The maximum atomic spin moment and density of states near the Fermi level below were calculated for 16 crystals that contain niobium with r2SCAN, using VASP. Relaxation of the structures was done earlier with PBEsol, not with the method used here.

| crystal | structure | max. spin moment of an atom (μB) | DOS within 0.2 eV of the Fermi level (states/eV per atom) |
|---|---|---|---|
| NbMn | Cmmm | 2.624 | 1.1 |
| NbCoCu | Imma | 1.360 | 1.0 |
| ErNbO4 | I-4m2 | 2.903 | 0.9 |
| TaNbMn4 | F-43m | 1.639 | 0.8 |
| Nb2FePt3 | R-3m | 3.125 | 0.7 |
| Nb2Cr2C3 | I4/mmm | 1.957 | 0.6 |
| NbNi4Sn | F-43m | 0.293 | 0.5 |
| NbCrN2 | P4/mmm | 2.851 | 0.4 |
| NbMnSi2 | Pmn2_1 | 2.089 | 0.4 |
| NbCo4Ir2W | Amm2 | 1.145 | 0.4 |
| TiNbCrN3 | P3m1 | 2.578 | 0.3 |
| NbCo2Ni | P4/mmm | 0.625 | 0.3 |
| NbCo2Pt | P4/mmm | 0.753 | 0.3 |
| Sr2NbRuO6 | C2/m | 0.821 | 0.3 |
| Ca2NbFeO6 | P4/mmm | 3.788 | 0.2 |
| NbFePb2O6 | P4/mmm | 4.037 | 0.1 |

No clear trend connects maximum atomic spin moment with density of states near the Fermi level in this table. ErNbO4 (2.903 μB) and NbCrN2 (2.851 μB) hardly differ in maximum atomic spin moment, but their density of states near the Fermi level is 0.9 states/eV per atom and 0.4 states/eV per atom. The maximum atomic spin moment averages 3.650 μB among the 3 crystals that contain iron and 1.664 μB among the rest. At 4.037 μB, the maximum atomic spin moment of NbFePb2O6 is the largest in the table. At 0.293 μB, that of NbNi4Sn is the smallest.